Each row gives the calculated mean nearest-neighbour distance and density of one of 12 crystals of two elements (SevenNet-l3i5, SevenNet).

| crystal | structure | mean nearest-neighbour distance (Å) | density (g/cm³) |
|---|---|---|---|
| ReW3 | Pm-3n | 2.6003 | 19.01 |
| VAu4 | I4/m | 2.8569 | 16.05 |
| ThTl3 | Cu3Au type | 3.4221 | 12.38 |
| Nb3Ir | Pm-3n | 2.6680 | 11.23 |
| NiRu | P4/mmm | 2.5912 | 10.75 |
| Ni3Sn | Pmmn | 2.5489 | 9.47 |
| MnCo | WC type | 2.4219 | 9.14 |
| GdCu5 | P6/mmm | 2.5806 | 8.69 |
| FeGe | P2_13 | 2.3786 | 8.41 |
| FeGe | P6/mmm | 2.4804 | 7.41 |
| Ag2O3 | Fdd2 | 2.0265 | 6.57 |
| VB2 | P6/mmm | 1.9200 | 5.11 |

The mean nearest-neighbour distance ranges from 1.9200 Å for VB2 to 3.4221 Å for ThTl3. Crystals with a higher density mostly have a larger mean nearest-neighbour distance as well. Compare ReW3 and ThTl3: the density is 19.01 g/cm³ against 12.38 g/cm³, so higher for ReW3, but the mean nearest-neighbour distance of ReW3, 2.6003 Å, is smaller than the 3.4221 Å of ThTl3.